## A table of bismuth-doped crystals with their density of states near the Fermi level and substitution energy

Calculations with PBE+D3(BJ) in GPAW supply the density of states near the Fermi level and substitution energy of 8 bismuth-doped crystals, and these values make up the table below.

```
crystal    crystal structure                                                                 defect  DOS within 0.4 eV of the Fermi level (states/eV per atom)  substitution energy (eV)
TaSn2Se6               P-3m1                                             Bi-doped, cell of 36 atoms                                                       0.32                       1.0
WSnSe4                 P-6m2                                             Bi-doped, cell of 24 atoms                                                       0.34                       0.5
TaNbW2S8                  Cm                                             Bi-doped, cell of 24 atoms                                                       0.36                       4.5
TiSeS                   P3m1                                             Bi-doped, cell of 36 atoms                                                       0.37                       1.5
NbSnSe2S2               P3m1                                             Bi-doped, cell of 24 atoms                                                       0.37                       2.0
PtTe2              CdI2 type                                             Bi-doped, cell of 27 atoms                                                       0.37                       0.1
ZrTe2              CdI2 type  Bi-doped, −0.75% biaxial strain in the (0001) plane, cell of 27 atoms                                                       0.40                       1.3
ScVTe2Se2              P-6m2                                             Bi-doped, cell of 24 atoms                                                       0.72                       1.6
```

For these crystals, knowing the substitution energy tells us little about the density of states near the Fermi level. Among these crystals, Bi-doped TaNbW2S8 has the highest substitution energy and Bi-doped PtTe2 the lowest.